This table gives the band gaps of 14 crystals that contain gallium, as obtained from HSE06 calculations carried out in VASP. All structures were taken from an earlier relaxation with r2SCAN. The mean atomic mass in the table is not a result of the calculations. It follows directly from the chemical formula.

<table>
<tr><th>crystal</th><th>structure</th><th>mean atomic mass (u)</th><th>band gap (eV)</th></tr>
<tr><td>AlGa3In2As6</td><td>Cm</td><td>76.3</td><td>0.909</td></tr>
<tr><td>Al3Ga2In5Sb6As4</td><td>Pm</td><td>91.2</td><td>0.507</td></tr>
<tr><td>GaBPN</td><td>Pmn2_1</td><td>31.4</td><td>1.824</td></tr>
<tr><td>GaInN2</td><td>Cm</td><td>53.1</td><td>1.565</td></tr>
<tr><td>ScGaO3</td><td>R3c</td><td>32.5</td><td>5.732</td></tr>
<tr><td>Ga3In2P5</td><td>R3m</td><td>59.4</td><td>1.683</td></tr>
<tr><td>ZrGaAu</td><td>half-Heusler</td><td>119.3</td><td>0.911</td></tr>
<tr><td>InGaZnO4</td><td>Imma</td><td>44.8</td><td>3.388</td></tr>
<tr><td>AlGaInP3</td><td>P6_3mc</td><td>50.7</td><td>1.846</td></tr>
<tr><td>Ga4BSb2As3</td><td>R3m</td><td>75.8</td><td>0.424</td></tr>
<tr><td>Sc3Al3GaIn4BN12</td><td>P3</td><td>38.5</td><td>2.401</td></tr>
<tr><td>AgGaS2</td><td>R-3m</td><td>60.4</td><td>1.796</td></tr>
<tr><td>Ga3SbAsP</td><td>Cm</td><td>72.8</td><td>1.181</td></tr>
<tr><td>GaIn2Sb2P</td><td>I-4m2</td><td>95.6</td><td>0.354</td></tr>
</table>

The largest band gap in the table belongs to ScGaO3, with 5.732 eV, and the smallest band gap to GaIn2Sb2P, with 0.354 eV. In most cases, a higher mean atomic mass goes together with a smaller band gap.

A comparison of ZrGaAu with Ga4BSb2As3 runs against this tendency: ZrGaAu has a higher mean atomic mass (119.3 u against 75.8 u), and yet its band gap, 0.911 eV, is larger than the 0.424 eV of Ga4BSb2As3. The 4 crystals that contain antimony have a mean band gap of 0.617 eV, compared with 2.205 eV for the remaining crystals. The calculations do not establish that every crystal listed can be made, and some of them exist only on paper.